Calculated minimum direct gaps for crystals of space group R-3

For 7 crystals of space group R-3 I give here the minimum direct gaps. The values come from my own calculations with PBE0, run in VASP. The structures used here had been relaxed beforehand with PBEsol, not with the method of the calculations themselves. The mean atomic mass in the table is not a result of the calculations. It follows directly from the formula.

| crystal | minimum direct gap (eV) | mean atomic mass (u) |
|---|---|---|
| Sr2TaBiO6 | 4.19 | 66 |
| Al2O3 | 8.53 | 20 |
| TiZnO3 | 5.49 | 32 |
| CdTiO3 | 5.46 | 42 |
| Sr2TaAlO6 | 5.94 | 48 |
| CaTiO3 | 6.13 | 27 |
| Sr2ScTaO6 | 5.96 | 50 |

I see a general tendency for the minimum direct gap to be smaller in crystals whose mean atomic mass is higher. Compare Sr2ScTaO6 and TiZnO3. Although the mean atomic mass of Sr2ScTaO6 (50 u) is higher than that of TiZnO3 (32 u), the minimum direct gap of Sr2ScTaO6 (5.96 eV) is larger than that of TiZnO3 (5.49 eV). The largest minimum direct gap in the table belongs to Al2O3 (8.53 eV), the smallest to Sr2TaBiO6 (4.19 eV).